None of the numbers below were measured. The density of states near the Fermi level and work function of these 13 films that contain silver were calculated with PBE in SIESTA 5.4.2. The atomic positions and cell shapes come from an earlier relaxation with PBEsol.

| crystal | crystal structure | film | DOS within 0.2 eV of the Fermi level (states/eV per atom) | work function (eV) |
|---|---|---|---|---|
| CuAg2Sn(100) | Pmn2_1 | 4.6 Å | 0.486 | 4.317 |
| NaLaZn2Ag2(010) | Cm | 7.0 Å | 0.584 | 2.928 |
| SrAg2(110) | Imma | 6.0 Å | 0.387 | 2.704 |
| Ca2MgAgSi2(11-20) | – | 9 Å, Ag at the surface | 0.408 | 3.092 |
| BaAg2As2(100) | I4/mmm | 9.0 Å | 0.219 | 3.082 |
| Ca2GaAg(010) | Amm2 | 4.1 Å | 0.746 | 1.635 |
| Al3CuAg(11-20) | P3m1 | 8.4 Å | 0.336 | 4.264 |
| NiAg4AuSn2(100) | – | 9 Å, Au at the surface | 0.434 | 4.644 |
| CaNiAgP2(100) | I-4m2 | 6.1 Å | 0.403 | 3.710 |
| AgPd3(100) | I4/mmm | 5.8 Å | 1.180 | 4.792 |
| ScAlAg2(110) | Heusler | 6.9 Å | 0.585 | 3.598 |
| ScAgGe(10-10) | P-62m | 9.8 Å | 0.586 | 4.056 |
| AgO(101) | P4_2/mmc | 8.3 Å | 0.574 | 5.389 |

AgPd3(100) has the highest density of states near the Fermi level in the table, at 1.180 states/eV per atom, and BaAg2As2(100) the lowest, at 0.219 states/eV per atom. Sorting the crystals by work function does not bring any clear order to their densities of states near the Fermi level.